# A table of defect formation energy, maximum atomic spin moment and maximum gap near the Fermi level for point defects in crystals that contain barium

This table summarizes defect formation energy, maximum atomic spin moment and maximum gap near the Fermi level of 6 point defects in crystals that contain barium, as computed at the PBE level with SIESTA 5.4.2.

```
crystal	crystal structure	defect	defect formation energy (eV)	max. spin moment of an atom (μB)	max. gap near the Fermi level (eV)
BaAl4PbTe8	P422	Al vacancy (site 1 of 2), cell of 27 atoms	3.4	0.2	1.57
BaTiO3	P4mm	Ti interstitial, −1% biaxial strain in the (001) plane, cell of 41 atoms	3.9	1.2	1.93
Ba2Zr2N3F3	P-4m2	F vacancy (4-fold site), cell of 29 atoms	6.1	0.3	0.64
Ba2CaMoO6	I4/m	Ba vacancy, cell of 39 atoms	8.5	0.2	2.11
BaSrMgWO6	F-43m	Mg-on-W antisite, cell of 40 atoms	8.6	0.5	2.52
Ba2ZrTiO6	Fm-3m	Ba vacancy, cell of 29 atoms	8.9	0.2	2.17
```

With 8.9 eV, the defect formation energy of the Ba vacancy in Ba2ZrTiO6 is the highest in the set. At the other end, the Al vacancy in BaAl4PbTe8 has 3.4 eV. A larger maximum gap near the Fermi level mostly goes with a higher defect formation energy, though not in every case. For the Al vacancy in BaAl4PbTe8 and the F vacancy in Ba2Zr2N3F3, the trend is reversed: 1.57 eV against 0.64 eV in maximum gap near the Fermi level, but 3.4 eV against 6.1 eV in defect formation energy, so the defect formation energy of the Al vacancy in BaAl4PbTe8 is lower. Only neutral defects are treated, and each energy refers to exchange of atoms with the pure elements.